Computed mean nearest-neighbour distance and surface energy across films with (010) faces that contain platinum

Calculations with PBEsol in VASP give the mean nearest-neighbour distance and surface energy shown here. The set holds 15 films with (010) faces that contain platinum.

```
crystal           crystal structure    film  mean nearest-neighbour distance (Å)  surface energy (J/m²)
PtTeSe(010)                  P2_1/m   3.9 Å                               2.4524                    0.7
InPtSn(010)                    Pmmn   9.1 Å                               2.7146                    0.9
Lu3NiPt2Bi3(010)               Imm2   6.9 Å                               2.7295                    1.2
La2Al6AuPt(010)                  Cm   4.3 Å                               2.6165                    1.4
PdPtSiGe(010)                P2_1/m   7.2 Å                               2.4069                    1.5
YZrPt2(010)                    Amm2   3.5 Å                               2.6404                    1.6
Pd5PtGe3(010)                  Amm2   5.8 Å                               2.4713                    1.6
PtIrSi2(010)                 P2_1/m   3.6 Å                               2.3498                    1.7
TiPtSi2(010)                 Pmn2_1  11.2 Å                               2.4975                    1.8
PdPtSi(010)                    Amm2  14.9 Å                               2.4095                    2.0
Cu2Pt(010)                   P2_1/m   6.7 Å                               2.5061                    2.1
CoPtSi2(010)                 Pmc2_1  11.8 Å                               2.2799                    2.4
ZrHfPdPtSi2(010)             Pmc2_1   7.5 Å                               2.5418                    2.5
ZrPtSi2(010)                 Pmc2_1  20.8 Å                               2.5391                    2.5
NbPt2(010)                     Immm   4.0 Å                               2.6577                    2.9
```

No clear link between surface energy and mean nearest-neighbour distance appears here. Compare the two ends. NbPt2(010) shows the highest surface energy, 2.9 J/m². PtTeSe(010) shows the lowest surface energy, 0.7 J/m².